For 6 crystals of space group P31m, the table gives the band gap, effective electron mass and effective hole mass calculated with PBE in PySCF. All calculations start from structures relaxed with PBEsol. Mean atomic masses in the table follow from the formulas and are not results of the calculations.

| crystal | band gap (eV) | electron mass (mₑ) | hole mass (mₑ) | mean atomic mass (u) |
|---|---|---|---|---|
| Si3Ge2PbC6 | 1.90 | 0.399 | 0.52 | 42.4 |
| Si3GePb2C6 | 1.44 | 0.421 | 0.47 | 53.6 |
| Al6SbAs5 | 1.39 | 0.146 | 0.27 | 54.9 |
| Al6Sb5As | 0.94 | 0.133 | 0.23 | 70.5 |
| AlIn3B2Sb3P3 | 0.64 | 0.176 | 0.18 | 70.9 |
| Al2In3BSb3P3 | 0.39 | 0.100 | 0.17 | 72.3 |

Band gap ranges from 0.39 eV for Al2In3BSb3P3 to 1.90 eV for Si3Ge2PbC6. Band gap follows effective hole mass exactly: ranked by either, the crystals stand in the same order. As is usual for PBE, the band gaps here are likely smaller than measured ones. Whether every crystal listed here can actually be made is not settled by these calculations. Some are known only on paper.